# A table of outward shift of the neighbours, maximum shift of a host atom and defect formation energy for tellurium vacancies

The table gives calculated outward shift of the neighbours, maximum shift of a host atom and defect formation energy for 11 tellurium vacancies. The calculations were done in the unnamed plane-wave code at the r2SCAN level.

```
crystal      crystal structure                                                defect  mean outward shift of neighbours (Å)  max. shift of a host atom (Å)  defect formation energy (eV)
HfSnTe4                   Imma  Te vacancy (next to 1 Hf and 2 Sn), cell of 23 atoms                                 0.282                           0.43                         0.671
ScInTe2                    R3m            Te vacancy (site 1 of 2), cell of 27 atoms                                 0.167                           0.90                         3.054
PdTe2                CdI2 type                          Te vacancy, cell of 26 atoms                                 0.113                           0.20                         1.365
ZnBe2Cd3Te6                 P1            Te vacancy (site 4 of 6), cell of 35 atoms                                -0.001                           1.35                         3.022
ZnCdTe2                    R3m  Te vacancy (next to 1 Cd and 3 Zn), cell of 27 atoms                                -0.002                           1.42                         2.952
MgZn4Te5                   R3m            Te vacancy (site 4 of 5), cell of 29 atoms                                -0.029                           1.19                         3.306
Cs2MnTe2                  Ibam                          Te vacancy, cell of 29 atoms                                -0.304                           0.36                         3.821
MgZnCdTe3                 P3m1           Te vacancy (next to 4 Mg), cell of 47 atoms                                -0.333                           0.52                         3.985
Zn3CdHg3Te7                R3m            Te vacancy (site 2 of 7), cell of 41 atoms                                -0.433                           0.99                         1.852
In4Te5S                     Cm            Te vacancy (site 3 of 3), cell of 29 atoms                                -0.475                           0.63                         1.041
Ga2In2Te5S                  Cm           Te vacancy (next to 2 In), cell of 29 atoms                                -0.510                           0.65                         0.914
```

Comparing the maximum shift of a host atom with the defect formation energy does not show a clear pattern for these crystals.

The defect energies are for neutral defects, where atoms are exchanged with the pure elements.